Collected below are the formation energy and volume per atom of 14 crystals that contain aluminium, obtained from LDA calculations carried out with SIESTA.

```
crystal          structure  formation energy (eV/atom)  volume per atom (Å³)
Al4Ga4Sb5As3          P3m1                       −0.21                 26.19
AlGaHgSe2             C2/m                       −0.38                 25.66
AlGaSbAs               R3m                       −0.22                 25.61
AlBSbP                P3m1                       −0.09                 19.08
Al2Ru         antifluorite                       −0.30                 15.97
TaAl6W                C2/m                       −0.24                 14.85
Al4Cu                 R-3m                       −0.05                 14.56
Al2Co         antifluorite                       −0.33                 14.31
Al5Ru3Mo3               Cm                       −0.20                 14.24
Al2B2AsN3               Cm                       −0.80                 11.42
AlNi             CsCl type                       −0.72                 11.39
AlN            zinc blende                       −1.90                 10.23
Sc2Al2InN5            Imm2                       −1.69                 10.17
ScAlN2                R-3m                       −2.17                  9.54
```

Broadly speaking, volume per atom and formation energy move together: the crystals whose volume per atom is larger mostly show a higher formation energy. Counter to this trend, the volume per atom of AlGaHgSe2 (25.66 Å³) is larger than that of Al5Ru3Mo3 (14.24 Å³), and yet the formation energy of AlGaHgSe2 (−0.38 eV/atom) is lower than that of Al5Ru3Mo3 (−0.20 eV/atom). A further exception is provided by AlGaSbAs and Al4Cu. Although AlGaSbAs has the larger volume per atom (25.61 Å³ against 14.56 Å³), its formation energy is lower than that of Al4Cu (−0.22 eV/atom against −0.05 eV/atom). Splitting the table, one finds a mean volume per atom of 25.82 Å³ among the 3 crystals that contain gallium and of 13.25 Å³ among the others.